### How crystals of space group P4mm compare in Debye temperature, maximum zone-centre phonon frequency without LO shift, Poisson's ratio and elastic constant C12

This table gathers 15 crystals of space group P4mm and gives the Debye temperature, maximum zone-centre phonon frequency without LO shift, Poisson's ratio and elastic constant C12 of each, as PET-OMAD-S predicts them in UPET 0.3.1.

\begin{tabular}{lrrrr}
\hline
crystal & elastic Debye temperature (K) & max. phonon at Γ, no LO shift (cm⁻¹) & Poisson's ratio & C12 (GPa) \\
\hline
InCuSn & 95.7 & 124.28 & 0.459 & 49 \\
SrHfSb2Te2 & 196.8 & 150.91 & 0.286 & 68 \\
Cu2Ag2TeSe & 116.5 & 160.92 & 0.455 & 53 \\
Cu3Se2 & 238.4 & 231.84 & 0.366 & 51 \\
Li2Cu2TeSe & 235.2 & 314.18 & 0.320 & 8 \\
Al3NiIrRu & 478.5 & 398.01 & 0.267 & 147 \\
Y2ScInN4 & 584.8 & 614.12 & 0.235 & 75 \\
Ti2Nb2CN3 & 737.7 & 630.80 & 0.259 & 236 \\
PbTiO3 & 329.4 & 647.15 & 0.262 & 100 \\
Zr2Nb2CN3 & 636.6 & 649.92 & 0.253 & 226 \\
YMg2PC & 489.9 & 666.62 & 0.236 & 34 \\
Hf2Nb2CN3 & 558.0 & 677.62 & 0.244 & 224 \\
ScAl2InN4 & 504.3 & 761.77 & 0.371 & 51 \\
CrReO6 & 515.6 & 929.16 & 0.242 & 157 \\
WSeO6 & 481.7 & 984.66 & 0.228 & 135 \\
\hline
\end{tabular}

Where the elastic constant C12 is higher, the Debye temperature tends to be higher too. With an elastic constant C12 of 68 GPa, SrHfSb2Te2 outranks YMg2PC at 34 GPa. Its Debye temperature, however, comes out lower: 196.8 K for SrHfSb2Te2 against 489.9 K for YMg2PC.

PbTiO3 and ScAl2InN4 break the pattern too. PbTiO3 has the higher elastic constant C12, 100 GPa against 51 GPa, yet its Debye temperature of 329.4 K is lower than the 504.3 K of ScAl2InN4. Ti2Nb2CN3 has the highest elastic constant C12 in the table, 236 GPa, while Li2Cu2TeSe has the lowest, 8 GPa. Swapping one element for its heavier neighbour in the same group lowers the elastic constant C12 each time: Ti2Nb2CN3 236 GPa, Zr2Nb2CN3 226 GPa, Hf2Nb2CN3 224 GPa. On average, the elastic constant C12 comes to 229 GPa for the 3 crystals that contain niobium and to 77 GPa for the rest. Calculations like these say nothing about whether each crystal can be made, and some of the crystals are purely theoretical.